Using VASP at the PBE level, the formation energy and transverse speed of sound were worked out for 6 crystals of the CsCl type that contain cobalt, as the table shows.

```
crystal  formation energy (eV/atom)  transverse speed of sound (km/s)
HfCo                          -0.40                             2.219
GaCo                          -0.27                             2.724
TiCo                          -0.40                             3.169
FeCo                          -0.06                             3.319
MnCo                          -0.04                             3.563
AlCo                          -0.61                             4.215
```

The highest formation energy belonged to MnCo (-0.04 eV/atom), the lowest to AlCo (-0.61 eV/atom). Knowing the transverse speed of sound of a crystal here said little about its formation energy.